## Calculated maximum atomic spin moment and work function of films with (001) faces

The table lists 11 films with (001) faces with their maximum atomic spin moment and work function. All values were calculated with PBE in Quantum ESPRESSO.

| crystal | crystal structure | film | max. spin moment of an atom (μB) | work function (eV) |
|---|---|---|---|---|
| Co3Se4(001) | C2/m | 16.1 Å | 0.924 | 5.0 |
| NiPd(001) | Pmmn | 10.8 Å | 0.926 | 4.6 |
| Co4Ir(001) | C2/m | 5.4 Å | 1.894 | 4.4 |
| Co5Ru(001) | P2/m | 6.2 Å | 1.943 | 5.0 |
| Fe2SiGe(001) | P2_1 | 4.6 Å | 2.080 | 4.5 |
| Fe2N(001) | Pbcn | 7.1 Å | 2.119 | 3.8 |
| Mn2Ru3(001) | Immm | 13.3 Å | 2.155 | 4.3 |
| MnB(001) | – | 8 Å, Mn at the surface | 2.253 | 4.8 |
| MnP(001) | Pnma | 8.8 Å | 2.256 | 4.9 |
| Fe2Co2Ni(001) | C2/m | 16.4 Å | 2.905 | 4.1 |
| Cr3Te4(001) | C2/m | 18.4 Å | 3.365 | 4.8 |

The maximum atomic spin moment varies without a clear pattern when the crystals are compared by work function. The largest value of the maximum atomic spin moment is 3.365 μB, for Cr3Te4(001). The smallest is 0.924 μB, for Co3Se4(001).